Below are 10 crystals that contain phosphorus with their effective electron mass, effective hole mass and band gap. All values are calculated: mBJ, run in VASP. All structures had been relaxed with PBE first.

```json
[
  {"crystal": "Sr2HgP2", "structure": "Ibam", "electron mass (mₑ)": 0.87, "hole mass (mₑ)": 0.42, "band gap (eV)": 1.0},
  {"crystal": "Sr2ZnP2", "structure": "Ibam", "electron mass (mₑ)": 0.69, "hole mass (mₑ)": 0.51, "band gap (eV)": 1.5},
  {"crystal": "MgSiP2", "structure": "I-42d", "electron mass (mₑ)": 0.39, "hole mass (mₑ)": 0.43, "band gap (eV)": 2.2},
  {"crystal": "Al3InP4", "structure": "R3m", "electron mass (mₑ)": 0.39, "hole mass (mₑ)": 0.42, "band gap (eV)": 1.9},
  {"crystal": "Mg2HgAsP", "structure": "P3m1", "electron mass (mₑ)": 0.24, "hole mass (mₑ)": 0.27, "band gap (eV)": 0.4},
  {"crystal": "AlGa2As2P", "structure": "Imm2", "electron mass (mₑ)": 0.13, "hole mass (mₑ)": 0.27, "band gap (eV)": 2.0},
  {"crystal": "In4AsP3", "structure": "Cc", "electron mass (mₑ)": 0.09, "hole mass (mₑ)": 0.24, "band gap (eV)": 1.1},
  {"crystal": "In6P5N", "structure": "C222", "electron mass (mₑ)": 0.09, "hole mass (mₑ)": 0.21, "band gap (eV)": 0.8},
  {"crystal": "Ga5Sb2As2P", "structure": "Cm", "electron mass (mₑ)": 0.07, "hole mass (mₑ)": 0.14, "band gap (eV)": 0.8},
  {"crystal": "In3As2P", "structure": "I-4m2", "electron mass (mₑ)": 0.05, "hole mass (mₑ)": 0.13, "band gap (eV)": 0.7}
]
```

Sr2ZnP2 has the largest effective hole mass in the table, 0.51 mₑ. In3As2P has the smallest, 0.13 mₑ. The effective hole mass and the effective electron mass tend to rise together in this table.

One exception: MgSiP2 has a larger effective hole mass than Sr2HgP2, 0.43 mₑ against 0.42 mₑ, but its effective electron mass is smaller, 0.39 mₑ against 0.87 mₑ. The 5 crystals that contain arsenic have a mean effective hole mass of 0.21 mₑ. The others average 0.40 mₑ.